## Crystals of two elements: maximum zone-centre phonon frequency without LO shift and effective hole mass

Calculations with HSE06+D3 in VASP 6.6.1 supply the maximum zone-centre phonon frequency without LO shift and effective hole mass of the 8 crystals of two elements shown below.

| crystal | structure | max. phonon at Γ, no LO shift (cm⁻¹) | hole mass (mₑ) |
|---|---|---|---|
| SiS2 | P2_1/c | 617.19 | 1.6 |
| PtS2 | CdI2 type | 352.30 | 1.2 |
| SnS2 | P6_3mc | 371.41 | 0.6 |
| CO2 | Pbcn | 2461.00 | 3.5 |
| SnF4 | C2/c | 554.13 | 1.7 |
| HfS2 | CdI2 type | 336.04 | 0.8 |
| CO2 | Cmce | 2452.30 | 3.0 |
| MoS2 | P6_3/mmc | 498.02 | 0.7 |

A tendency is apparent: the effective hole mass is mostly larger in those crystals where the maximum zone-centre phonon frequency without LO shift is higher. The tendency does not hold for SnS2 and HfS2. With a maximum zone-centre phonon frequency without LO shift of 371.41 cm⁻¹, SnS2 lies above HfS2 at 336.04 cm⁻¹, yet the effective hole mass of SnS2 is smaller, with 0.6 mₑ against 0.8 mₑ.

The same irregularity appears in the comparison of MoS2 with PtS2. Here the maximum zone-centre phonon frequency without LO shift of MoS2 (498.02 cm⁻¹) is higher than that of PtS2 (352.30 cm⁻¹), and yet the effective hole mass of MoS2 is smaller, 0.7 mₑ against 1.2 mₑ. The 5 crystals that contain sulfur have a mean maximum zone-centre phonon frequency without LO shift of 434.99 cm⁻¹, while the remaining crystals have a mean of 1822.48 cm⁻¹. The maximum zone-centre phonon frequency without LO shift ranges from 336.04 cm⁻¹ for HfS2 to 2461.00 cm⁻¹ for CO2 (Pbcn).